Table of defect formation energy, gap between filled and empty levels, maximum shift of a host atom and outward shift of the neighbours for point defects in crystals that contain fluorine

With PBEsol in VASP 6.6.1, the defect formation energy, gap between filled and empty levels, maximum shift of a host atom and outward shift of the neighbours were calculated for 10 point defects in crystals that contain fluorine, and the table collects the results.

| crystal | crystal structure | defect | defect formation energy (eV) | gap between filled and empty levels (eV) | max. shift of a host atom (Å) | mean outward shift of neighbours (Å) |
|---|---|---|---|---|---|---|
| Mg3ZnF8 | Immm | F vacancy (site 1 of 3), cell of 35 atoms | 6.78 | 0.191 | 0.043 | 0.03 |
| Sr3CaHF7 | Amm2 | F vacancy (site 2 of 5), cell of 23 atoms | 6.60 | 0.890 | 0.052 | 0.00 |
| BaF2 | fluorite | F vacancy, cell of 23 atoms | 6.40 | 0.402 | 0.022 | 0.02 |
| VF2 | rutile | F vacancy, +0.5% biaxial strain in the (001) plane, cell of 23 atoms | 5.64 | 0.000 | 0.122 | −0.09 |
| Cs2ClF | R-3m | Cs vacancy, −1.2% biaxial strain in the (0001) plane, cell of 27 atoms | 4.97 | 0.000 | 0.352 | 0.27 |
| MgCdF4 | P4/mmm | Cd-on-Mg antisite, cell of 24 atoms | 3.78 | 3.494 | 0.113 | 0.11 |
| Na2CuF4 | P2_1/c | F vacancy (3-fold site), cell of 27 atoms | 3.18 | 0.000 | 0.489 | 0.14 |
| Li2MnF4 | Cmmm | Mn vacancy, cell of 27 atoms | 2.58 | 0.000 | 0.329 | 0.23 |
| NaF | rock salt | Na vacancy, cell of 31 atoms | 0.76 | 0.000 | 0.126 | 0.13 |
| AgAuF4 | I4/mcm | Ag-on-Au antisite, cell of 24 atoms | −0.21 | 0.090 | 0.036 | 0.03 |

In the table, the largest outward shift of the neighbours belongs to the Cs vacancy in Cs2ClF (0.27 Å) and the smallest outward shift of the neighbours to the F vacancy in VF2 (−0.09 Å). Where the maximum shift of a host atom is larger, the outward shift of the neighbours is mostly larger too. A counterexample is the F vacancy in VF2, whose maximum shift of a host atom of 0.122 Å is larger than the 0.036 Å of the Ag-on-Au antisite in AgAuF4, while its outward shift of the neighbours, −0.09 Å, is smaller than the 0.03 Å found for the Ag-on-Au antisite in AgAuF4.

The defects are neutral, and their energies refer to atoms exchanged with the pure elements.